The table lists Young's modulus, band gap and transverse speed of sound for 17 crystals of space group I-4, all calculated with PBEsol in VASP.

| crystal | Young's modulus (GPa) | band gap (eV) | transverse speed of sound (km/s) |
|---|---|---|---|
| BaSrW2O8 | 73.95 | 4.41 | 2.098 |
| CdCuAgSiS4 | 63.92 | 0.91 | 2.269 |
| GaAsS4 | 33.78 | 1.51 | 2.058 |
| Zn2AlPN4 | 277.98 | 2.97 | 4.727 |
| BSbO4 | 51.70 | 2.63 | 2.236 |
| AlSbO4 | 29.22 | 3.07 | 1.973 |
| Si9Ge | 149.36 | 0.45 | 4.781 |
| Ga2CdSe4 | 51.39 | 1.36 | 1.952 |
| GaInAg2S4 | 51.33 | 0.59 | 1.953 |
| SrCaW2O8 | 82.44 | 4.15 | 2.226 |
| Li2AlGaTe4 | 32.50 | 1.66 | 1.679 |
| LiPbBO4 | 87.84 | 1.39 | 2.393 |
| Mg2SiGeAs4 | 67.97 | 1.08 | 2.585 |
| MgHgPb2As4 | 46.59 | 0.00 | 1.621 |
| RbKTc2O8 | 26.21 | 3.50 | 1.700 |
| Mg2SiGeP4 | 81.58 | 1.29 | 3.418 |
| WMoPb2O8 | 70.02 | 2.72 | 1.838 |

As a rule, a higher Young's modulus goes with a higher transverse speed of sound in this table. SrCaW2O8 runs against this: its Young's modulus is higher than that of Mg2SiGeAs4 (82.44 GPa against 67.97 GPa), yet its transverse speed of sound, 2.226 km/s, is lower than the 2.585 km/s of Mg2SiGeAs4. Of the crystals in the table, Si9Ge has the highest transverse speed of sound, 4.781 km/s, and MgHgPb2As4 the lowest transverse speed of sound, 1.621 km/s. For the 3 crystals that contain germanium, the mean transverse speed of sound comes to 3.595 km/s. The other crystals give a mean of 2.195 km/s.